The substitution energy and distance to the site's neighbours of selected point defects in crystals that contain carbon, as calculated

For 8 point defects in crystals that contain carbon, we report the substitution energy and distance to the site's neighbours as obtained from calculations with LDA, run in CP2K.

```
crystal     crystal structure                                                            defect  substitution energy (eV)  mean distance to neighbours (Å)
Sc2C                CdI2 type                                         N-doped, cell of 27 atoms                     -3.42                           2.2085
Si4SnC5                  P3m1                                        Ge-doped, cell of 40 atoms                     -1.93                           1.9230
Si2GeSnC2                P3m1                                         N-doped, cell of 24 atoms                     -0.95                           2.1589
SiC                    P6_3mc                                         N-doped, cell of 32 atoms                     -0.71                           1.9044
Si3Ge2SnC2               Pmm2  P-doped, +3% biaxial strain in the (001) plane, cell of 32 atoms                     -0.22                           2.3616
TiCrC2                   R-3m                                        Mo-doped, cell of 28 atoms                     -0.04                           2.0921
SiSn2C                  P-4m2                                        Bi-doped, cell of 32 atoms                      1.28                           2.5126
GeSiC2                  P-4m2                                        In-doped, cell of 32 atoms                      2.97                           2.1312
```

The distances to the site's neighbours do not follow the substitution energies in any clear way across this set. Among the crystals listed, the highest substitution energy belongs to In-doped GeSiC2 (2.97 eV) and the lowest substitution energy to N-doped Sc2C (-3.42 eV).

The energies listed for the defects assume that the defects are neutral and that atoms are exchanged with the pure elements.